The following table summarises calculated volume per atom and formation energy for 7 crystals of space group P2_1/m that contain phosphorus, obtained with PBE in VASP. Of the quantities in the table, the mean atomic mass is the one that follows from the formula rather than from a calculation.

| crystal | volume per atom (Å³) | mean atomic mass (u) | formation energy (eV/atom) |
|---|---|---|---|
| SiGe2P4 | 23.31 | 42 | 0.188 |
| Ga2AsP | 22.51 | 61 | −0.244 |
| EuZnAlP2 | 19.85 | 61 | −0.711 |
| ZrHfPtP | 18.17 | 124 | −1.141 |
| ZrHfPdP | 18.05 | 102 | −0.944 |
| ZrHfNiP | 16.53 | 90 | −0.987 |
| RbPH2O4 | 14.01 | 23 | −1.846 |

The volume per atom ranges from 14.01 Å³ for RbPH2O4 to 23.31 Å³ for SiGe2P4. Sorting the crystals by volume per atom reveals a general tendency for the formation energy to be higher where the volume per atom is larger. The trend does not hold for every pair. For ZrHfPtP the volume per atom is 18.17 Å³, larger than the 18.05 Å³ of ZrHfPdP, but the formation energy of ZrHfPtP is −1.141 eV/atom, which is lower than the −0.944 eV/atom found for ZrHfPdP. For ZrHfNiP 16.53 Å³, ZrHfPdP 18.05 Å³, ZrHfPtP 18.17 Å³, each step down the group of the varying element raises the volume per atom. Whether all of these crystals can be made is not something calculations of this kind can show, and some exist only on paper.